The following table gathers calculated surface energy and band gap for 17 films with (010) faces. The calculations were performed in GPAW at the r2SCAN level.

<table>
<tr><th>crystal</th><th>crystal structure</th><th>film</th><th>surface energy (J/m²)</th><th>band gap (eV)</th></tr>
<tr><td>MgZnO2(010)</td><td>Cmmm</td><td>3.9 Å</td><td>3.548</td><td>0.0</td></tr>
<tr><td>Ta2MoCN2(010)</td><td>Amm2</td><td>18.2 Å</td><td>3.534</td><td>0.0</td></tr>
<tr><td>W3MoSi8(010)</td><td>Cmmm</td><td>3.9 Å</td><td>2.526</td><td>0.0</td></tr>
<tr><td>HfPtSi(010)</td><td>Pnma</td><td>7.8 Å</td><td>2.428</td><td>0.0</td></tr>
<tr><td>Cu2Pt(010)</td><td>P2_1/m</td><td>6.7 Å</td><td>1.888</td><td>0.0</td></tr>
<tr><td>ZrWSi2(010)</td><td>Pmc2_1</td><td>10.0 Å</td><td>1.884</td><td>0.0</td></tr>
<tr><td>Au2O3(010)</td><td>Fdd2</td><td>12.8 Å</td><td>1.398</td><td>0.4</td></tr>
<tr><td>ZrGa2(010)</td><td>Cmmm</td><td>19.2 Å</td><td>1.268</td><td>0.0</td></tr>
<tr><td>Mg2Cu(010)</td><td>Fddd</td><td>8.9 Å</td><td>1.086</td><td>0.0</td></tr>
<tr><td>CaC2(010)</td><td>C2/c</td><td>6.1 Å</td><td>0.979</td><td>2.2</td></tr>
<tr><td>In3SbP2(010)</td><td>Imm2</td><td>19.3 Å</td><td>0.704</td><td>0.6</td></tr>
<tr><td>ZnWO4(010)</td><td>P2/c</td><td>11.4 Å</td><td>0.468</td><td>3.4</td></tr>
<tr><td>Pb4Te2SeS(010)</td><td>C2/m</td><td>11.0 Å</td><td>0.429</td><td>0.4</td></tr>
<tr><td>GaIn2Sb2As(010)</td><td>Imm2</td><td>8.6 Å</td><td>0.376</td><td>0.0</td></tr>
<tr><td>PbTe(010)</td><td>NiAs type</td><td>15.5 Å</td><td>0.286</td><td>0.7</td></tr>
<tr><td>TaTlS3(010)</td><td>Pnma</td><td>3.5 Å</td><td>0.236</td><td>1.6</td></tr>
<tr><td>ZnHg2Te3(010)</td><td>Imm2</td><td>20.0 Å</td><td>0.167</td><td>0.7</td></tr>
</table>

In most cases, the crystal with the higher surface energy of a given pair is the one with the smaller band gap. Compare Au2O3(010) with GaIn2Sb2As(010): the surface energy is higher for Au2O3(010) (1.398 J/m², against 0.376 J/m²), whereas the band gap is larger (0.4 eV, against 0.0 eV). At 3.548 J/m², the surface energy of MgZnO2(010) is the highest in the table, whereas that of ZnHg2Te3(010), at 0.167 J/m², is the lowest.